For 8 point defects in crystals that contain selenium, the outward shift of the neighbours, defect formation energy and maximum shift of a host atom were calculated with LDA using CP2K, and the results are gathered in the following table.

| crystal | crystal structure | defect | mean outward shift of neighbours (Å) | defect formation energy (eV) | max. shift of a host atom (Å) |
|---|---|---|---|---|---|
| Sn4Te2SeS | P2/m | S vacancy, −1.5% biaxial strain in the (001) plane, cell of 31 atoms | -0.1 | 2.3 | 0.1 |
| ZrTiSe2S2 | P-3m1 | Ti vacancy, cell of 23 atoms | 0.1 | 7.3 | 0.1 |
| TiSe2 | CdI2 type | Ti vacancy, cell of 26 atoms | 0.0 | 5.7 | 0.0 |
| Sn2SeS3 | P3m1 | S vacancy (site 1 of 3), cell of 23 atoms | 0.0 | 1.9 | 0.6 |
| Cd3Hg3Te4Se2 | Cm | Se vacancy (site 1 of 2), cell of 23 atoms | -0.1 | 2.0 | 1.4 |
| GaCuSe2 | I-42d | Ga-on-Cu antisite, cell of 32 atoms | 0.1 | 1.6 | 0.1 |
| ZrMoTe2Se2 | Pm | Mo vacancy, cell of 23 atoms | -0.1 | 3.4 | 0.4 |
| MoTeSe | P-6m2 | Se-on-Te antisite, cell of 24 atoms | 0.0 | -0.8 | 0.0 |

Within this set, the Ti vacancy in ZrTiSe2S2 has the highest defect formation energy, at 7.3 eV, whereas the Se-on-Te antisite in MoTeSe has the lowest defect formation energy, at -0.8 eV. For the crystals considered here, knowing the outward shift of the neighbours says little about the defect formation energy, as no consistent relation between them can be seen. The mean defect formation energy is 1.7 eV among the 4 crystals that contain tellurium and 4.1 eV among those that do not. Each defect is neutral, and its energy is calculated for atoms exchanged with the pure elements.